# Formation energy and band gap of crystals that contain gallium

For 9 crystals that contain gallium, the formation energy and band gap given here were calculated with PBEsol, using VASP. The mean atomic mass follows from the formula, so it is not a calculated result.

| crystal | structure | mean atomic mass (u) | formation energy (eV/atom) | band gap (eV) |
|---|---|---|---|---|
| Al3GaAs3P | Pmm2 | 50.8 | -0.4272 | 1.231 |
| GaInGeO4 | R3m | 45.9 | -1.4787 | 0.801 |
| K2GaAgCl6 | Fm-3m | 46.8 | -1.3480 | 0.668 |
| AlGaInAs3 | Fdd2 | 72.7 | -0.3000 | 0.494 |
| YScGaN3 | Cmmm | 40.9 | -1.2374 | 0.423 |
| GaInSbP | Pmc2_1 | 84.3 | -0.1653 | 0.259 |
| V2Ga5 | P4/mbm | 64.4 | -0.2765 | 0.000 |
| Ga3SbAsN | P3m1 | 70.0 | 0.0256 | 0.000 |
| NbVGa6 | C2/m | 70.3 | -0.2893 | 0.000 |

Among these crystals, Ga3SbAsN has the highest formation energy, at 0.0256 eV/atom, and GaInGeO4 the lowest, at -1.4787 eV/atom. Taken as a whole, the table shows a tendency for the band gap to be smaller in crystals whose formation energy is higher.

Al3GaAs3P goes against this trend. Its formation energy is higher than that of K2GaAgCl6, -0.4272 eV/atom against -1.3480 eV/atom. Yet its band gap is larger, 1.231 eV against 0.668 eV. Averaged over the 3 crystals that contain arsenic, the formation energy is -0.2339 eV/atom, compared with -0.7992 eV/atom for the rest. The calculations say nothing about whether all of these crystals can be made. A number of them are known only in theory.